For 7 crystals that contain hafnium we calculated the elastic constant C33, elastic constant C11, Debye temperature and elastic constant C44 with PET-OMat-S, using UPET 0.3.1, and the results are collected in the table below.

```json
[
  {"crystal": "BaHfTi2O6", "structure": "R3", "C33 (GPa)": 190, "C11 (GPa)": 249, "elastic Debye temperature (K)": 405.50, "C44 (GPa)": 39.9},
  {"crystal": "Hf2FeAgO6", "structure": "R3", "C33 (GPa)": 205, "C11 (GPa)": 277, "elastic Debye temperature (K)": 374.62, "C44 (GPa)": 45.4},
  {"crystal": "HfVN2", "structure": "R3m", "C33 (GPa)": 325, "C11 (GPa)": 298, "elastic Debye temperature (K)": 424.72, "C44 (GPa)": 57.5},
  {"crystal": "HfVO4", "structure": "R-3m", "C33 (GPa)": 330, "C11 (GPa)": 398, "elastic Debye temperature (K)": 572.41, "C44 (GPa)": 169.8},
  {"crystal": "ZrHfGe2O8", "structure": "P422", "C33 (GPa)": 441, "C11 (GPa)": 322, "elastic Debye temperature (K)": 499.18, "C44 (GPa)": 53.2},
  {"crystal": "Hf2Nb2AlN5", "structure": "I4/mmm", "C33 (GPa)": 473, "C11 (GPa)": 475, "elastic Debye temperature (K)": 584.50, "C44 (GPa)": 119.4},
  {"crystal": "Hf2TiMoN4", "structure": "I4/mmm", "C33 (GPa)": 583, "C11 (GPa)": 529, "elastic Debye temperature (K)": 484.23, "C44 (GPa)": 72.6}
]
```

As a rule, though not in every case, the crystals with a higher Debye temperature are also those with a higher elastic constant C44. BaHfTi2O6 and Hf2FeAgO6 go against this tendency: with a Debye temperature of 405.50 K, BaHfTi2O6 exceeds Hf2FeAgO6 (374.62 K) in this respect, yet its elastic constant C44, 39.9 GPa, is lower than that of Hf2FeAgO6, 45.4 GPa. The elastic constant C44 is highest for HfVO4 (169.8 GPa) and lowest for BaHfTi2O6 (39.9 GPa).